## Computed values of maximum zone-centre phonon frequency without LO shift, formation energy and volume per atom for crystals of three elements

For 9 crystals of three elements, the maximum zone-centre phonon frequency without LO shift, formation energy and volume per atom given below were calculated with PBE, using SIESTA.

| crystal | structure | max. phonon at Γ, no LO shift (cm⁻¹) | formation energy (eV/atom) | volume per atom (Å³) |
|---|---|---|---|---|
| CdZnS2 | P4/mmm | 273.54 | -0.505 | 19.09 |
| Al2CdCu | P-3m1 | 276.36 | 0.078 | 19.25 |
| Cd4HgS5 | I-4m2 | 286.46 | -0.614 | 26.40 |
| ZnHgS2 | P3m1 | 310.10 | -0.483 | 23.91 |
| ZnSnO2 | P3m1 | 478.19 | -1.135 | 15.85 |
| Al2PN | P-4m2 | 521.15 | -0.798 | 15.22 |
| MgHg3O4 | P3m1 | 549.82 | -0.912 | 16.67 |
| SrRuO3 | cubic perovskite | 576.88 | -1.847 | 12.48 |
| ZnCuO2 | P4/mmm | 662.99 | -0.731 | 10.37 |

Crystals with a higher maximum zone-centre phonon frequency without LO shift generally have a lower formation energy. ZnCuO2 and ZnSnO2 are one exception. ZnCuO2 has the higher maximum zone-centre phonon frequency without LO shift of the two, 662.99 cm⁻¹ compared with 478.19 cm⁻¹, while its formation energy, -0.731 eV/atom, is higher than that of ZnSnO2, -1.135 eV/atom. Al2CdCu has the highest formation energy in the table, 0.078 eV/atom. The lowest value, -1.847 eV/atom, belongs to SrRuO3. Averaged over the 4 crystals that contain oxygen, the formation energy is -1.156 eV/atom. Over the other crystals it is -0.464 eV/atom.